The surface energy, band gap, mean nearest-neighbour distance and ionisation energy of films that contain arsenic

Using the unnamed code at the PBEsol level, we obtain the surface energy, band gap, mean nearest-neighbour distance and ionisation energy for 10 films that contain arsenic. The table below summarizes them.

```
crystal            crystal structure    film  surface energy (J/m²)  band gap (eV)  mean nearest-neighbour distance (Å)  ionisation energy (eV)
KHgAs(11-20)                P6_3/mmc   9.0 Å                    0.4            0.8                               2.7765                    3.89
AlGaAg2As2I2(100)                 C2  12.3 Å                    0.4            0.9                               2.5000                    5.05
Al4GaSbAs4(11-20)                R3m   8.2 Å                    0.7            0.8                               2.4572                    5.12
Ga2InAsP2(010)                  Imm2  12.0 Å                    0.8            0.6                               2.3977                    5.03
AlGa4As5(11-20)                  R3m   4.0 Å                    0.6            1.6                               2.3944                    5.31
Ga2AsP(110)                    I-42d   9.8 Å                    0.8            0.7                               2.3632                    5.11
BeSnAs2(110)                   I-42d   7.9 Å                    0.8            0.4                               2.3180                    4.96
Ga5AsP3N(100)                   Imm2   3.8 Å                    0.6            0.6                               2.1800                    5.01
Ga3AsN2(010)                  Cmc2_1   8.9 Å                    1.1            1.2                               1.9838                    5.29
Mg2As2O7(110)                   C2/m  10.2 Å                    0.5            3.5                               1.7515                    7.66
```

Among these crystals, Mg2As2O7(110) has the highest ionisation energy, 7.66 eV, and KHgAs(11-20) the lowest, 3.89 eV. A higher ionisation energy tends to go with a larger band gap in this table. Compare Ga2InAsP2(010) with KHgAs(11-20). The ionisation energy of Ga2InAsP2(010) is higher (5.03 eV against 3.89 eV), while its band gap is smaller (0.6 eV against 0.8 eV).